**Crystals that contain manganese: maximum atomic spin moments**

The following 9 crystals that contain manganese are listed with their maximum atomic spin moments, as calculated in SIESTA with AM05. Before these calculations, all structures had been relaxed with PBEsol. Mean atomic mass: from the formula, not from the calculations.

| crystal | mean atomic mass (u) | max. spin moment of an atom (μB) |
|---|---|---|
| LiMnSb2 (P4/nmm) | 76.35 | 3.358 |
| MnAg3 (P4/mmm) | 94.64 | 4.186 |
| MnFeP2 (Cm) | 43.18 | 0.496 |
| LaMnSi (P4/nmm) | 73.98 | 1.776 |
| MgMnSb2 (P4/nmm) | 80.69 | 3.299 |
| Nb2MnCrP2 (Pmn2_1) | 59.12 | 1.449 |
| MnCoNi5Pt (Immm) | 75.30 | 3.120 |
| MnZnSb2 (P4/nmm) | 90.96 | 3.045 |
| Sr2HfMnO6 (I4/m) | 50.47 | 2.563 |

In most cases, the higher the mean atomic mass, the larger the maximum atomic spin moment. MnZnSb2 and LiMnSb2 depart from this. The mean atomic mass of MnZnSb2 is higher (90.96 u against 76.35 u), but its maximum atomic spin moment is smaller (3.045 μB against 3.358 μB). These calculations do not show whether all of these crystals can be made. Some exist only on paper.